Band gap, layer spacing and mean nearest-neighbour distance of sheets that contain tungsten

The values in the following table are band gap, layer spacing and mean nearest-neighbour distance for 18 sheets that contain tungsten, all computed with LDA in SIESTA.

```
crystal	form	band gap (eV)	layer spacing (Å)	mean nearest-neighbour distance (Å)
WTe2	3 layers	0.8	6.852	2.7216
WMo3O12	2 layers	0.0	6.827	1.7967
WTeSe	2 layers	1.1	6.715	2.5965
NbWTe4	2 layers	0.0	6.694	2.7609
W2TeSe3	2 layers	1.0	6.543	2.5661
WMoSe4	4 layers	1.0	6.420	2.5292
W2Se3S	2 layers	1.3	6.399	2.4607
WTeS	4 layers	0.0	6.367	2.5141
WSeS	2 layers	1.3	6.259	2.4362
WMoSe2S2	2 layers	1.1	6.201	2.4322
W2MoSe3S3	2 layers	1.1	6.185	2.4321
W2TeS3	2 layers	0.7	6.045	2.4429
WS2	4 layers	0.9	5.993	2.3943
NbWI2N2	2 layers	0.0	5.893	2.2961
TaWS4	2 layers	0.0	5.833	2.4109
NbWS4	2 layers	0.0	5.818	2.4042
NbWN2Cl2	2 layers	0.0	5.438	2.1638
Cu2WS4	3 layers	1.4	4.795	2.2448
```

Of all entries, NbWTe4 shows the largest mean nearest-neighbour distance (2.7609 Å) and WMo3O12 the smallest (1.7967 Å). There is a tendency for mean nearest-neighbour distance and layer spacing to go up together, with some exceptions. W2TeS3 and WMo3O12 go against this tendency. W2TeS3 has the larger mean nearest-neighbour distance (2.4429 Å against 1.7967 Å), yet its layer spacing is smaller (6.045 Å against 6.827 Å).